# Effective hole mass, effective electron mass and formation energy of crystals that contain tungsten

The table below has 6 crystals that contain tungsten in it. The columns are effective hole mass, effective electron mass and formation energy. None of it is measured. It all comes from rVV10 runs in VASP.

| crystal | hole mass (mₑ) | electron mass (mₑ) | formation energy (eV/atom) |
|---|---|---|---|
| W2Te3S (Cm) | 1.4 | 0.5 | -0.1643 |
| W4Te7Se (P3m1) | 1.2 | 0.5 | -0.0127 |
| WMo3Te4Se4 (Imm2) | 1.4 | 0.6 | -0.3280 |
| WMo3S8 (P-6m2) | 0.8 | 0.7 | -0.9460 |
| WMoO6 (Pmn2_1) | 1.8 | 0.8 | -2.1787 |
| WMoO6 (Pmc2_1) | 1.7 | 0.9 | -2.1800 |

The formation energy runs from -2.1800 eV/atom for WMoO6 (Pmc2_1) up to -0.0127 eV/atom for W4Te7Se. The effective electron mass and the formation energy mostly pull in opposite directions. The crystals with the larger effective electron mass tend to have the lower formation energy. Average the formation energy over the 3 crystals that contain tellurium. You get -0.1683 eV/atom. Over the rest, -1.7682 eV/atom.